Volume per atom, Poisson's ratio, formation energy and longitudinal speed of sound for a set of crystals of three elements

Here we look at 10 crystals of three elements. For each one, the volume per atom, Poisson's ratio, formation energy and longitudinal speed of sound were calculated with PET-OMAD-S, using UPET.

```
crystal           volume per atom (Å³)  Poisson's ratio  formation energy (eV/atom)  longitudinal speed of sound (km/s)
Si4SnC (P1)                       18.0             0.27                       0.191                               6.724
CuAg2Pb (Pmn2_1)                  18.2             0.36                       0.154                               3.072
Si4Ge5Sn (Cm)                     22.5             0.27                       0.035                               5.248
ZrHfPb4 (P-1)                     24.7             0.37                      -0.014                               2.855
GaIn4Sb5 (Imm2)                   33.3             0.29                      -0.079                               3.478
InAu2Sn (P-6m2)                   22.1             0.38                      -0.219                               3.122
AlIn3N4 (Pm)                      14.1             0.31                      -0.339                               6.029
TiTaSi2 (P-6m2)                   15.1             0.31                      -0.467                               5.744
Sc3Au2Rh (P-3m1)                  18.0             0.34                      -0.855                               4.229
La4AsP3 (Pm-3m)                   27.5             0.37                      -1.400                               3.928
```

As a rule, crystals with a higher Poisson's ratio have a lower longitudinal speed of sound, though there are exceptions. Not every pair follows this. The longitudinal speed of sound of AlIn3N4 (6.029 km/s) is higher than that of Si4Ge5Sn (5.248 km/s), even though AlIn3N4 has a higher Poisson's ratio, 0.31 against 0.27. Comparing Sc3Au2Rh with GaIn4Sb5 gives another counter-example. Of the two, Sc3Au2Rh has the higher Poisson's ratio, 0.34 rather than 0.29, and yet the longitudinal speed of sound of Sc3Au2Rh, 4.229 km/s, is higher than the 3.478 km/s found for GaIn4Sb5. The highest longitudinal speed of sound in this table is that of Si4SnC, 6.724 km/s, while the lowest is that of ZrHfPb4, 2.855 km/s.